# Elemental crystals: Fermi velocity, density of states near the Fermi level and product of resistivity and mean free path

Here we look at 8 elemental crystals. Their Fermi velocity, density of states near the Fermi level and product of resistivity and mean free path were calculated with LDA, using SIESTA, and are collected in the table.

```
crystal,structure,mean Fermi velocity (×10⁵ m/s),DOS within 0.2 eV of the Fermi level (states/eV per atom),resistivity × mean free path (×10⁻¹⁶ Ω m²)
Sn,I4_1/amd,13.1,0.462,8.213
Zr,fcc,5.3,1.373,5.555
In,I4/mmm,15.4,0.438,6.747
Bi,hcp,11.9,0.598,7.473
Tl,bcc,13.4,0.427,8.847
Tl,hcp,12.0,0.393,10.658
Al,I4_1/amd,13.8,0.488,4.796
Cr,bcc,5.6,0.675,5.501
```

On the whole, the density of states near the Fermi level decreases as the product of resistivity and mean free path increases. Check Zr and Al for yourself. Zr has the larger product of resistivity and mean free path (5.555 ×10⁻¹⁶ Ω m², against 4.796 ×10⁻¹⁶ Ω m² for Al), yet its density of states near the Fermi level (1.373 states/eV per atom) is higher than that of Al (0.488 states/eV per atom). Looking down the product of resistivity and mean free path column, the largest value belongs to Tl (hcp) (10.658 ×10⁻¹⁶ Ω m²) and the smallest to Al (4.796 ×10⁻¹⁶ Ω m²).